This table collects the calculated volume per atom, formation energy, band gap and effective electron mass of 9 crystals that contain chlorine. Quantum ESPRESSO serves for all calculations, which use LDA.

| crystal | structure | volume per atom (Å³) | formation energy (eV/atom) | band gap (eV) | electron mass (mₑ) |
|---|---|---|---|---|---|
| Ba2ClF3 | Pn-3m | 22.280 | -3.5723 | 5.72 | 0.48 |
| Sr2ClF3 | Pn-3m | 18.470 | -3.6153 | 5.70 | 0.49 |
| Ba2Cl3F | Pn-3m | 28.039 | -2.9884 | 5.28 | 0.46 |
| Ba4Cl5F3 | P-43m | 26.551 | -3.1206 | 5.23 | 0.46 |
| Sr4Cl7F | P-43m | 24.933 | -2.8647 | 4.78 | 0.43 |
| Cs3KCl4 | Im-3m | 29.862 | -2.1397 | 4.67 | 0.44 |
| Na6Cr2BrClO8 | P4mm | 15.116 | -2.0804 | 2.74 | 2.37 |
| NaICl2 | R-3m | 27.246 | -1.0990 | 1.93 | 0.71 |
| ZrPCl | P-4m2 | 20.291 | -1.0142 | 0.33 | 0.17 |

The formation energy ranges from -3.6153 eV/atom for Sr2ClF3 to -1.0142 eV/atom for ZrPCl. A higher formation energy mostly goes with a smaller band gap in this set. One exception is Ba2ClF3: its formation energy is higher than that of Sr2ClF3 (-3.5723 eV/atom against -3.6153 eV/atom), yet its band gap is larger (5.72 eV against 5.70 eV). We split the table into the 5 crystals that contain fluorine and the others. Their mean formation energy is -3.2323 eV/atom and -1.5833 eV/atom, respectively.